**Results for crystals of space group C2/m: effective hole mass and mean nearest-neighbour distance**

In VASP, we ran PBEsol calculations on 9 crystals of space group C2/m. The table holds the resulting effective hole mass and mean nearest-neighbour distance.

| crystal | hole mass (mₑ) | mean nearest-neighbour distance (Å) |
|---|---|---|
| LiScZr2O6 | 1.37 | 2.01 |
| YInN2 | 0.62 | 2.35 |
| LiAu7O4 | 0.24 | 1.97 |
| Mg5ZnO6 | 1.65 | 2.10 |
| Sc5GaN6 | 0.39 | 2.20 |
| Mg2CdC3N6 | 1.02 | 1.49 |
| LaLuO3 | 2.13 | 2.25 |
| VGaO4 | 2.27 | 1.78 |
| Sc2InN3 | 0.43 | 2.23 |

- The effective hole mass does not follow the mean nearest-neighbour distance in any clear way here.
- LaLuO3 and Sc2InN3 have nearly the same mean nearest-neighbour distance (2.25 Å and 2.23 Å), but their effective hole mass differs clearly: 2.13 mₑ against 0.43 mₑ.
- Of all crystals in the table, YInN2 has the largest mean nearest-neighbour distance (2.35 Å), and Mg2CdC3N6 has the smallest mean nearest-neighbour distance (1.49 Å).